Values of basal-plane lattice thermal conductivity at 300 K and elastic constant C33 were calculated for 16 crystals that contain arsenic using PET-OMat-S in UPET and are tabulated here.

```
crystal     structure  basal-plane lattice thermal conductivity at 300 K (W/(m K))  C33 (GPa)
Al2AsP          P-4m2                                                           58        113
Al2GaAs3         P3m1                                                           39        132
Ga6AsN5          P31m                                                           36        288
GaAlAs2           R3m                                                           36        130
Al2InAsP2        P3m1                                                           35        138
Al6AsN5          P31m                                                           32        306
Al2InAsP2       I-4m2                                                           32        102
AlGa2AsP2       I-4m2                                                           28        112
Al4CdAs4S         R3m                                                           21        128
AlGa2SbAs2       P3m1                                                           18        114
Ga5SbAs3P         R3m                                                           17        123
Al2InSb2As      I-4m2                                                           12         70
Al4CdAs4Te        R3m                                                           11        123
CaMg2As2        P-3m1                                                            6         84
Ga2InSbAs2       P3m1                                                            6         99
NaMgAs         P4/nmm                                                            2         61
```

Al2AsP shows the highest basal-plane lattice thermal conductivity at 300 K in the table (58 W/(m K)). The lowest basal-plane lattice thermal conductivity at 300 K belongs to NaMgAs (2 W/(m K)). In general, a higher elastic constant C33 goes with a higher basal-plane lattice thermal conductivity at 300 K in this table. One exception is Al6AsN5 compared with Al2AsP. Its elastic constant C33 of 306 GPa exceeds the 113 GPa of Al2AsP, while its basal-plane lattice thermal conductivity at 300 K of 32 W/(m K) is lower than the 58 W/(m K) of Al2AsP. Likewise, Ga5SbAs3P has a higher elastic constant C33 than Al2InAsP2 (I-4m2) (123 GPa and 102 GPa), while its basal-plane lattice thermal conductivity at 300 K of 17 W/(m K) is lower than the 32 W/(m K) found for Al2InAsP2 (I-4m2). A close match in elastic constant C33 (113 GPa for Al2AsP, 112 GPa for AlGa2AsP2) does not carry over to basal-plane lattice thermal conductivity at 300 K, which is 58 W/(m K) for Al2AsP and 28 W/(m K) for AlGa2AsP2.